For each of 7 point defects in crystals that contain carbon, the density of states near the Fermi level and defect formation energy were calculated with r2SCAN, using the unnamed plane-wave code, and are entered in the table.

```
crystal      crystal structure                                             defect  DOS within 0.4 eV of the Fermi level (states/eV per atom)  defect formation energy (eV)
Si4GeC3                   Amm2                  Ge interstitial, cell of 49 atoms                                                      0.072                           4.9
Si9C                       R3m         Si vacancy (site 3 of 9), cell of 39 atoms                                                      0.105                           3.4
Zr3HfCN3                  Pmmm                       Hf vacancy, cell of 31 atoms                                                      0.226                           3.0
WSiC2                      R3m                  C-on-W antisite, cell of 28 atoms                                                      0.352                           2.0
Ti2HgC2                   P4mm                   C interstitial, cell of 41 atoms                                                      0.307                           1.9
TiTa2NbC4                  R3m  Nb-on-Ta antisite (site 2 of 2), cell of 32 atoms                                                      0.311                           0.1
Hf2Ta3Nb3C8                 Cm  Hf-on-Nb antisite (site 1 of 3), cell of 32 atoms                                                      0.283                          -0.9
```

The density of states near the Fermi level broadly runs against the defect formation energy: a higher defect formation energy usually comes with a lower density of states near the Fermi level. The C-on-W antisite in WSiC2 goes against this: its defect formation energy is higher than that of the Hf-on-Nb antisite in Hf2Ta3Nb3C8 (2.0 eV against -0.9 eV), yet its density of states near the Fermi level of 0.352 states/eV per atom is higher than the 0.283 states/eV per atom of the Hf-on-Nb antisite in Hf2Ta3Nb3C8. The C-on-W antisite in WSiC2 has the highest density of states near the Fermi level, at 0.352 states/eV per atom. The Ge interstitial in Si4GeC3 has the lowest, at 0.072 states/eV per atom. Mean density of states near the Fermi level: 0.176 states/eV per atom for the 3 crystals that contain silicon, 0.282 states/eV per atom for the rest.